I computed the lattice parameter a and band gap for 10 crystals of the ReO3 type with HSE06, using the unnamed plane-wave code, and collect the results in the following table.

```json
[
  {"crystal": "Cu3N", "a (Å)": 3.8167, "band gap (eV)": 1.0},
  {"crystal": "Na3N", "a (Å)": 4.7003, "band gap (eV)": 0.0},
  {"crystal": "Cu3As", "a (Å)": 4.5934, "band gap (eV)": 1.7},
  {"crystal": "WO3", "a (Å)": 3.7824, "band gap (eV)": 1.7},
  {"crystal": "Cu3P", "a (Å)": 4.4055, "band gap (eV)": 1.4},
  {"crystal": "ReO3", "a (Å)": 3.7274, "band gap (eV)": 0.0},
  {"crystal": "Au3N", "a (Å)": 4.2800, "band gap (eV)": 1.2},
  {"crystal": "Ag3P", "a (Å)": 4.8128, "band gap (eV)": 2.0},
  {"crystal": "Na3P", "a (Å)": 5.4777, "band gap (eV)": 0.9},
  {"crystal": "Li3N", "a (Å)": 3.8436, "band gap (eV)": 1.7}
]
```

No clear tendency links the band gap to the lattice parameter a among these crystals. The 3 crystals that contain phosphorus have a mean lattice parameter a of 4.8987 Å. For the others the mean is 4.1063 Å.